### Crystals of space group R3m: maximum zone-centre phonon frequency without LO shift, band gap and mean nearest-neighbour distance

The values in the following table are maximum zone-centre phonon frequency without LO shift, band gap and mean nearest-neighbour distance for 12 crystals of space group R3m, all computed with PBEsol in SIESTA.

\begin{tabular}{lrrr}
\hline
crystal & max. phonon at Γ, no LO shift (cm⁻¹) & band gap (eV) & mean nearest-neighbour distance (Å) \\
\hline
SiPbC2 & 810 & 0.5 & 1.983 \\
LiBSe2 & 788 & 0.0 & 2.115 \\
LiBTe2 & 597 & 0.0 & 2.338 \\
In2AsN & 468 & 0.0 & 2.308 \\
Cu3AsSe3S & 321 & 0.0 & 2.316 \\
GaInAsP & 318 & 0.0 & 2.484 \\
CdSnS2 & 291 & 0.7 & 2.579 \\
GaSbAs2 & 269 & 0.0 & 2.548 \\
CoSnSb2 & 258 & 0.0 & 2.533 \\
Cd2AsCl & 225 & 0.0 & 2.607 \\
In2SbAs & 208 & 0.0 & 2.696 \\
HgPb3Te4 & 146 & 0.5 & 2.965 \\
\hline
\end{tabular}

- Of all entries, SiPbC2 shows the highest maximum zone-centre phonon frequency without LO shift (810 cm⁻¹) and HgPb3Te4 the lowest (146 cm⁻¹).
- There is a tendency for the mean nearest-neighbour distance to go down as the maximum zone-centre phonon frequency without LO shift goes up, with some exceptions.
- For CdSnS2 and CoSnSb2 the order is different: CdSnS2 has the higher maximum zone-centre phonon frequency without LO shift (291 cm⁻¹ versus 258 cm⁻¹), while its mean nearest-neighbour distance (2.579 Å) is larger than that of CoSnSb2 (2.533 Å).
- The mean maximum zone-centre phonon frequency without LO shift is 245 cm⁻¹ for the 3 crystals that contain antimony and 440 cm⁻¹ for the rest.

With PBEsol, calculated band gaps tend to come out smaller than the measured values.